Films that contain aluminium: work function, surface energy and density of states near the Fermi level from calculation

For each of 14 films that contain aluminium, the following table gives the work function, surface energy and density of states near the Fermi level as calculated with PBEsol in VASP.

\begin{tabular}{lrrrrr}
\hline
crystal & crystal structure & film & work function (eV) & surface energy (J/m²) & DOS within 0.2 eV of the Fermi level (states/eV per atom) \\
\hline
Al3Ag(010) & R-3m & 5.8 Å & 4.22 & 1.06 & 0.40 \\
Al2Cu(001) & P2/m & 6.5 Å & 4.36 & 1.09 & 0.40 \\
MnAl(101) & P4/mmm & 6.4 Å & 4.68 & 2.02 & 0.77 \\
Al5Ni2IrRu2(110) & P4mm & 4.2 Å & 4.89 & 2.32 & 0.96 \\
Al4Ga(001) & C2/m & 18.2 Å & 4.23 & 1.05 & 0.41 \\
AlIr(110) & CsCl type & 10.6 Å & 5.14 & 2.09 & 0.32 \\
Nb3Al8(100) & C2/m & 9.2 Å & 4.05 & 2.06 & 0.50 \\
AlSb(110) & Cmcm & 12.5 Å & 4.72 & 0.51 & 0.44 \\
Ti3AlN4(11-20) & P3m1 & 4.8 Å & 3.42 & 1.70 & 0.37 \\
Al6Ag(11-20) & R-3 & 7.5 Å & 4.20 & 1.06 & 0.37 \\
Al9Pt2(001) & P2\_1/c & 4.4 Å & 4.39 & 1.48 & 0.47 \\
AlAgAu(11-20) & R3m & 7.4 Å & 4.53 & 1.11 & 0.30 \\
Ti6Al5Ga(001) & C2/m & 5.9 Å & 4.15 & 1.90 & 1.26 \\
AlPt(110) & P4/mmm & 4.5 Å & 5.06 & 1.20 & 0.39 \\
\hline
\end{tabular}

For these entries, knowing the surface energy does not allow the work function to be judged in any clear way. At the upper end of the range of work function lies AlIr(110) with 5.14 eV, and at the lower end Ti3AlN4(11-20) with 3.42 eV. The crystals AlIr(110) and Nb3Al8(100) have almost the same surface energy, 2.09 J/m² and 2.06 J/m², but clearly different values of work function, 5.14 eV and 4.05 eV.